## Computed values: lattice parameter a, transverse speed of sound, elastic constant C12 and elastic constant C33 of crystals of space group P3m1 that contain selenium

Calculations with PBEsol in GPAW gave the lattice parameter a, transverse speed of sound, elastic constant C12 and elastic constant C33 of 8 crystals of space group P3m1 that contain selenium. These values are collected in the table.

\begin{tabular}{lrrrr}
\hline
crystal & a (Å) & transverse speed of sound (km/s) & C12 (GPa) & C33 (GPa) \\
\hline
Zn3HgSeS3 & 3.9087 & 2.16 & 49.73 & 135 \\
Zn3CdSe4 & 4.0458 & 2.08 & 46.27 & 116 \\
MgZn2Se3 & 4.0466 & 2.20 & 42.26 & 104 \\
Zn2CdTe2Se & 4.2727 & 1.87 & 34.08 & 94 \\
Cd2Hg2SeS3 & 4.1869 & 1.57 & 49.86 & 90 \\
Cd6TeSe3S2 & 4.2773 & 1.66 & 45.61 & 84 \\
MgCdHgSe3 & 4.2913 & 1.60 & 41.48 & 77 \\
Mg4TeSe3 & 4.3036 & 1.96 & 37.50 & 63 \\
\hline
\end{tabular}

For Mg4TeSe3, the lattice parameter a is 4.3036 Å. No other crystal here reaches that. At the other end stands Zn3HgSeS3, with 3.9087 Å. The elastic constant C33 tends to fall as the lattice parameter a rises. It is mostly lower where the lattice parameter a is larger. Zn2CdTe2Se and Cd2Hg2SeS3 break the tendency. With 4.2727 Å, the lattice parameter a of Zn2CdTe2Se is larger than the 4.1869 Å of Cd2Hg2SeS3. Its elastic constant C33, 94 GPa, is higher than the 90 GPa of Cd2Hg2SeS3. The crystals that contain zinc number 4. They have a mean lattice parameter a of 4.0685 Å. For the rest it is 4.2648 Å. Calculations of this kind do not show whether all these crystals can be made. Some exist only on paper.